For 8 hafnium-doped crystals, the table gives the change in volume per atom and gap between filled and empty levels as calculated with PBE+D3(BJ) in VASP 6.6.1.

| crystal | crystal structure | defect | change in volume (%) | gap between filled and empty levels (eV) |
|---|---|---|---|---|
| SnS2 | CdI2 type | Hf-doped, cell of 27 atoms | 0.076 | 0.940 |
| ZrSn2S6 | P-3m1 | Hf-doped, cell of 36 atoms | -0.057 | 0.890 |
| ZrSnSe3S | Cm | Hf-doped, cell of 36 atoms | -0.037 | 0.384 |
| Sn3Se4S2 | P3m1 | Hf-doped, cell of 36 atoms | -0.406 | 0.327 |
| MoSnS4 | P-6m2 | Hf-doped, −2% biaxial strain in the (0001) plane, cell of 24 atoms | 0.628 | 0.023 |
| PtSn2Se6 | P-3m1 | Hf-doped, cell of 36 atoms | -0.365 | 0.000 |
| BiSbS3 | Cm | Hf-doped, cell of 30 atoms | -1.557 | 0.000 |
| WMoO4 | P-6m2 | Hf-doped, cell of 24 atoms | 1.986 | 0.000 |

The gap between filled and empty levels does not follow the change in volume per atom in any recognisable way within this table.